The table lists the band gap, density and maximum zone-centre phonon frequency without LO shift of 8 crystals of space group R3m. All values were calculated with AM05 in SIESTA 5.4.2.

| crystal | band gap (eV) | density (g/cm³) | max. phonon at Γ, no LO shift (cm⁻¹) |
|---|---|---|---|
| ZnSnN2 | 0.00 | 6.40 | 620.8 |
| NaBiSeS | 1.32 | 5.55 | 223.2 |
| Si3Sn | 0.17 | 3.56 | 470.9 |
| Mg2Zn3Se5 | 1.65 | 4.28 | 327.9 |
| Pb2TeSe | 0.70 | 6.16 | 148.4 |
| ZnGeN2 | 0.00 | 5.91 | 761.4 |
| AlCuTe2 | 0.00 | 5.17 | 367.8 |
| MgSnN2 | 0.00 | 4.91 | 654.1 |

Crystals with a larger band gap mostly have a lower maximum zone-centre phonon frequency without LO shift. Mg2Zn3Se5 and Pb2TeSe go against this trend. Mg2Zn3Se5 has the larger band gap of the two, 1.65 eV against 0.70 eV. Yet its maximum zone-centre phonon frequency without LO shift is higher: 327.9 cm⁻¹ against 148.4 cm⁻¹. A mean band gap of 1.22 eV holds for the 3 crystals that contain selenium. The other crystals have a mean band gap of 0.03 eV.